# Computed maximum atomic spin moment, maximum shift of a host atom and maximum gap near the Fermi level for a set of point defects in crystals that contain potassium

The table contains 9 point defects in crystals that contain potassium. For each crystal it shows the maximum atomic spin moment, maximum shift of a host atom and maximum gap near the Fermi level, calculated with PBEsol in GPAW.

```
crystal,crystal structure,defect,max. spin moment of an atom (μB),max. shift of a host atom (Å),max. gap near the Fermi level (eV)
K2GeF6,P-3m1,"F interstitial, cell of 28 atoms",0.5,0.58,4.1
K3ZnH5,I4/mcm,"Zn vacancy, cell of 35 atoms",0.0,0.90,2.3
KMgF3,cubic perovskite,"Mg vacancy, cell of 39 atoms",0.2,0.12,7.2
RbKTiCl6,F-43m,"Rb interstitial, cell of 37 atoms",0.2,1.49,2.2
K2PtF6,P-3m1,"F interstitial, cell of 28 atoms",0.3,0.77,2.1
CsKMnH6,F-43m,"Cs vacancy, cell of 35 atoms",3.0,0.09,2.2
CsK3IBr3,Pm-3m,"K vacancy, cell of 31 atoms",0.1,0.27,4.2
KLiTe,P4/nmm,"Li-on-Te antisite, +1.5% biaxial strain in the (001) plane, cell of 24 atoms",0.0,0.15,0.6
K2AlF5,P4/mmm,"K vacancy, cell of 31 atoms",0.0,0.23,6.8
```

There is no clear trend linking the maximum gap near the Fermi level to the maximum shift of a host atom in this set of crystals.